## Calculated minimum direct gap and ionisation energy of films that contain mercury

This table holds calculated minimum direct gap and ionisation energy for 9 films that contain mercury. The calculations used PBEsol and were run in GPAW. Structures were taken from an earlier relaxation with r2SCAN.

| crystal | crystal structure | film | minimum direct gap (eV) | ionisation energy (eV) |
|---|---|---|---|---|
| ZnHgSeS(11-20) | R3m | 4.0 Å | 2.0 | 5.794 |
| MgCdHgTe3(010) | Imm2 | 9.2 Å | 1.3 | 5.312 |
| HgSe(10-10) | P3_121 | 13.5 Å | 1.1 | 5.793 |
| ZnHgS2(10-10) | P6_3mc | 6.8 Å | 1.0 | 5.635 |
| Hg3TeS2(11-20) | P3m1 | 6.6 Å | 0.8 | 5.337 |
| Hg2TeS(11-20) | R3m | 8.8 Å | 0.8 | 5.197 |
| ZnHgTeSe(11-20) | P3m1 | 12.9 Å | 0.7 | 5.288 |
| HgP4(010) | P2_1/c | 7.8 Å | 0.7 | 4.824 |
| ZnHg2Te3(010) | Imm2 | 13.8 Å | 0.6 | 4.987 |

Of all crystals listed, ZnHgSeS(11-20) has the highest ionisation energy (5.794 eV) and HgP4(010) the lowest (4.824 eV). The ionisation energy and the minimum direct gap tend to increase together in this table. ZnHgS2(10-10) and MgCdHgTe3(010) go against this tendency. ZnHgS2(10-10) has the higher ionisation energy of the two (5.635 eV against 5.312 eV). Yet its minimum direct gap is smaller: 1.0 eV against 1.3 eV. Splitting the table, the 3 crystals that contain selenium average 5.625 eV in ionisation energy. The others average 5.215 eV.